# Calculated Young's modulus and maximum zone-centre phonon frequency without LO shift of crystals of space group Cc

The data set covers 7 crystals of space group Cc. For each of them the table gives the Young's modulus and maximum zone-centre phonon frequency without LO shift, calculated with PET-OMat-S in UPET.

| crystal | Young's modulus (GPa) | max. phonon at Γ, no LO shift (cm⁻¹) |
|---|---|---|
| AlAgSeS | 49.8 | 411.4 |
| NbAlBi | 103.0 | 300.9 |
| ZnSiAsP | 120.0 | 460.9 |
| NbSnBi | 121.2 | 203.8 |
| Ni3IrSi4 | 183.3 | 448.2 |
| Li2VO3 | 190.5 | 693.0 |
| RuWN2 | 219.1 | 744.2 |

Of all the crystals here, RuWN2 has the highest maximum zone-centre phonon frequency without LO shift (744.2 cm⁻¹) and NbSnBi the lowest maximum zone-centre phonon frequency without LO shift (203.8 cm⁻¹). Most crystals with a higher Young's modulus also come out with a higher maximum zone-centre phonon frequency without LO shift. Compare NbSnBi with AlAgSeS. With 121.2 GPa against 49.8 GPa, NbSnBi has a higher Young's modulus, yet its maximum zone-centre phonon frequency without LO shift of 203.8 cm⁻¹ is lower than the 411.4 cm⁻¹ of AlAgSeS. ZnSiAsP and NbSnBi have nearly the same Young's modulus (120.0 GPa and 121.2 GPa), but clearly different maximum zone-centre phonon frequency without LO shift: 460.9 cm⁻¹ against 203.8 cm⁻¹.